## Table of minimum direct gaps for crystals of three elements

For 12 crystals of three elements, the minimum direct gaps given here come from B3LYP calculations run in Quantum ESPRESSO. Before these calculations, all structures had been relaxed with PBE. The formula alone fixes the mean atomic mass, so this column is not a computed result.

```
crystal,structure,minimum direct gap (eV),mean atomic mass (u)
NaLiCl2,P4/mmm,7.167,25.2
Al3P2N,P3m1,1.461,26.2
Sc2Ti2O7,Fd-3m,4.282,27.1
LiNbO3,R3m,5.472,29.6
NaNbO3,R3m,5.127,32.8
KNbO3,R3m,5.064,36.0
SrTiO3,Amm2,4.356,36.7
YCrO3,R-3c,4.478,37.8
La2Ti2O7,Fd-3m,4.689,44.1
SrZrO3,cubic perovskite,5.521,45.4
LaYO3,P3m1,6.392,55.2
BaZrO3,cubic perovskite,5.223,55.3
```

In this set, minimum direct gaps and mean atomic masses vary without any clear connection.